**Elastic constant C44 and volume per atom, computed for crystals that contain lithium**

Tblite 0.8.0 calculations with GFN1-xTB supplied the elastic constant C44 and volume per atom of the 6 crystals that contain lithium tabulated below. The column of mean atomic masses is taken from the formulas and not from the calculations.

| crystal | structure | mean atomic mass (u) | C44 (GPa) | volume per atom (Å³) |
|---|---|---|---|---|
| LiMo3S6 | P-3m1 | 49 | 20.19 | 16.209 |
| LiHgC12 | P6/mmm | 25 | 1.15 | 12.415 |
| LiZnC12 | P6/mmm | 15 | 2.55 | 11.392 |
| LiW3S6 | P-3m1 | 75 | 28.89 | 15.594 |
| LiZr4CuS8 | F-43m | 49 | 25.13 | 20.270 |
| LiCdC12 | P6/mmm | 19 | 1.95 | 11.858 |

The elastic constant C44 and the mean atomic mass mostly rise together in this table. Compared with LiHgC12, LiZnC12 has a higher elastic constant C44, 2.55 GPa against 1.15 GPa. Even so, its mean atomic mass of 15 u is lower than that of LiHgC12, 25 u.

The elastic constant C44 ranges from 1.15 GPa for LiHgC12 to 28.89 GPa for LiW3S6. A mean elastic constant C44 of 24.74 GPa holds for the 3 crystals that contain sulfur. For the remaining crystals it is 1.88 GPa.